### Crystals of space group P3m1 and their calculated effective electron mass and band gap

The following table gives calculated values of effective electron mass and band gap for 8 crystals of space group P3m1. The calculations were carried out in VASP 6.6.1 at the LAK level. As a preliminary step, the crystal structures had been relaxed with PBE, and these structures were then used unchanged. The mean atomic mass in the table is not a result of the calculations but follows directly from the chemical formula.

| crystal | electron mass (mₑ) | mean atomic mass (u) | band gap (eV) |
|---|---|---|---|
| LaLuO3 | 1.2 | 72 | 4.8 |
| LaLu2AlO6 | 0.5 | 61 | 3.7 |
| Al5GaIn2N8 | 0.3 | 34 | 1.6 |
| InAgPCl | 0.2 | 72 | 1.5 |
| YScAlN3 | 0.3 | 34 | 1.0 |
| Cd4Te2SeS | 0.1 | 102 | 0.7 |
| SnPb2Se2S | 0.2 | 121 | 0.7 |
| Ga4In2As3P3 | 0.2 | 69 | 0.4 |

Within the table, LaLuO3 has the largest effective electron mass, at 1.2 mₑ, while Cd4Te2SeS has the smallest, at 0.1 mₑ. The band gap and the effective electron mass broadly rise together: crystals whose band gap is larger usually also have a larger effective electron mass. One pair that departs from this trend is Cd4Te2SeS and Ga4In2As3P3. Although the band gap of Cd4Te2SeS is larger (0.7 eV compared with 0.4 eV), its effective electron mass of 0.1 mₑ is smaller than the 0.2 mₑ found for Ga4In2As3P3.